### Reading a table of Fermi velocity and density of states near the Fermi level for elemental crystals

Each row of the table is one of 9 elemental crystals, and the columns give the Fermi velocity and density of states near the Fermi level. These values were obtained by calculation with WC in Quantum ESPRESSO. The geometry of each crystal comes from an earlier relaxation with PBE, a separate method.

```
crystal	structure	mean Fermi velocity (×10⁵ m/s)	DOS within 0.2 eV of the Fermi level (states/eV per atom)
Au	hcp	12.798	0.31
Hf	hcp	3.560	0.81
Ru	hcp	6.335	0.83
Ag	hcp	12.530	0.30
In	R-3m	14.664	0.42
Sn	I4_1/amd	12.357	0.51
Rh	fcc	5.906	1.35
Fe	fcc	3.683	1.62
Ni	hcp	1.961	2.05
```

Start by finding the ends of the range. In has the highest Fermi velocity in the table, 14.664 ×10⁵ m/s, and Ni has the lowest Fermi velocity, 1.961 ×10⁵ m/s. There is a tendency here, though not a strict law. A higher density of states near the Fermi level generally goes with a lower Fermi velocity. The trend breaks for In and Ag: In has a higher density of states near the Fermi level (0.42 states/eV per atom, against 0.30 states/eV per atom for Ag), but the Fermi velocity of In is higher, at 14.664 ×10⁵ m/s against 12.530 ×10⁵ m/s. Judging by density of states near the Fermi level alone, you might expect the trend to hold for Rh and Hf, since Rh has the higher density of states near the Fermi level (1.35 states/eV per atom against 0.81 states/eV per atom). It does not hold here either: the Fermi velocity of Rh, 5.906 ×10⁵ m/s, is higher than the 3.560 ×10⁵ m/s found for Hf.